**A data brief on crystals of two elements: elastic constant C44, mean nearest-neighbour distance and Poisson's ratio**

We calculated the elastic constant C44, mean nearest-neighbour distance and Poisson's ratio of 16 crystals of two elements with EAM, using LAMMPS 22 Jul 2025. The results are summarized in the table.

\begin{tabular}{lrrrr}
\hline
crystal & structure & C44 (GPa) & mean nearest-neighbour distance (Å) & Poisson's ratio \\
\hline
AgPt & NiAs type & 39.41 & 2.740 & 0.368 \\
NiPd & P-3m1 & 38.11 & 2.566 & 0.355 \\
Cu6Au & R-3m & 27.05 & 2.567 & 0.404 \\
TiMo2 & I4/mmm & 103.49 & 2.749 & 0.294 \\
AgPt3 & Cu3Au type & 83.93 & 2.772 & 0.384 \\
Co3Cu & R-3m & 51.40 & 2.505 & 0.328 \\
Cu3Ag & Cu3Au type & 75.16 & 2.657 & 0.349 \\
Pd5Mo & P-62m & 27.60 & 2.773 & 0.393 \\
NiCu7 & Fm-3m & 82.49 & 2.553 & 0.324 \\
Ag4Mo & I4/m & 50.27 & 2.878 & 0.357 \\
Cu3Ag2 & R-3m & 31.75 & 2.619 & 0.374 \\
TaNi3 & I4/mmm & 108.94 & 2.545 & 0.325 \\
Fe3Pd & Cu3Au type & 78.88 & 2.617 & 0.352 \\
FeNi2 & P-6m2 & 41.18 & 2.500 & 0.330 \\
NiPd & I4\_1/amd & 70.45 & 2.638 & 0.367 \\
Au3Pb & Cu3Au type & 28.40 & 3.050 & 0.422 \\
\hline
\end{tabular}

Of all entries, TiMo2 shows the lowest Poisson's ratio, 0.294, while Au3Pb shows the highest, 0.422. In most cases, a crystal whose Poisson's ratio is higher has a lower elastic constant C44. Compare AgPt3 with FeNi2: the Poisson's ratio is 0.384 for AgPt3 and 0.330 for FeNi2, so AgPt3 has the higher Poisson's ratio. Its elastic constant C44, however, is higher, 83.93 GPa against 41.18 GPa. The crystals Co3Cu and TaNi3 have nearly the same Poisson's ratio (0.328 and 0.325), but clearly different values of the elastic constant C44: 51.40 GPa and 108.94 GPa.